Point defects in crystals that contain oxygen: distance to the site's neighbours and change in volume per atom

All values in the table are calculated results: the distance to the site's neighbours and change in volume per atom of 11 point defects in crystals that contain oxygen, obtained with PET-OMat-S in UPET 0.3.1.

| crystal | crystal structure | defect | mean distance to neighbours (Å) | change in volume (%) |
|---|---|---|---|---|
| BaZr2PbO6 | Pmm2 | 8.33% Cl | 2.547 | 4.63 |
| ThHfSi2O8 | I-4m2 | P-doped, cell of 36 atoms | 2.115 | 3.88 |
| Y3TiO6 | P-62m | 5.56% P | 2.329 | 3.67 |
| AlBO3 | R-3c | Ni-doped, cell of 40 atoms | 2.065 | 2.02 |
| GeO2 | P3_121 | 16.7% Ga | 1.853 | 1.23 |
| TiO2 | I4_1/amd | Pt-doped, cell of 30 atoms | 2.012 | 1.06 |
| BaSrTiSnO6 | I-4 | Ni-doped, cell of 40 atoms | 2.043 | 0.37 |
| NaCuO | I4/mmm | Co-doped, cell of 36 atoms | 1.825 | 0.24 |
| MgZnO2 | P3m1 | Cu-doped, cell of 36 atoms | 2.015 | -0.18 |
| NaNiO2 | C2/m | 25% N | 1.929 | -2.48 |
| Zn3CdO4 | P3m1 | 16.7% Al | 1.901 | -2.98 |

Looking at the distance to the site's neighbours, the two ends are BaZr2PbO6 with 8.33% Cl (2.547 Å) and Co-doped NaCuO (1.825 Å). Crystals with a larger distance to the site's neighbours mostly also have a larger change in volume per atom. This does not hold for Cu-doped MgZnO2 and GeO2 with 16.7% Ga, though: the distance to the site's neighbours of Cu-doped MgZnO2 is larger (2.015 Å compared with 1.853 Å), yet its change in volume per atom is smaller than that of GeO2 with 16.7% Ga (-0.18 % compared with 1.23 %). The same thing happens with NaNiO2 with 25% N and Co-doped NaCuO. Even though NaNiO2 with 25% N has the larger distance to the site's neighbours, at 1.929 Å versus 1.825 Å, its change in volume per atom is smaller: -2.48 % for NaNiO2 with 25% N and 0.24 % for Co-doped NaCuO.